Volume per atom, density and Drude plasma energy of selected crystals with the fcc structure

The table below lists volume per atom, density and Drude plasma energy for 10 crystals with the fcc structure, calculated with optB86b-vdW in VASP.

```
crystal  volume per atom (Å³)  density (g/cm³)  Drude plasma energy (eV)
Pb                      30.90           11.134                     9.235
Cu                      11.66            9.048                     9.064
Li                      20.58            0.560                     6.618
Rh                      13.74           12.434                    10.092
Ag                      17.09           10.480                     9.165
Ti                      16.88            4.708                     5.959
Hf                      21.87           13.551                     6.520
Ir                      14.38           22.193                    10.444
Zr                      22.62            6.698                     6.786
Ba                      58.55            3.894                     2.913
```

- The Drude plasma energy of Ir is the highest in the set (10.444 eV), and that of Ba is the lowest (2.913 eV).
- Sorting by Drude plasma energy roughly sorts by density as well, with a higher Drude plasma energy usually meaning a higher density.
- Compare Cu with Hf: Drude plasma energy 9.064 eV against 6.520 eV, so Cu has the higher Drude plasma energy. Its density, 9.048 g/cm³, is still lower than the 13.551 g/cm³ of Hf.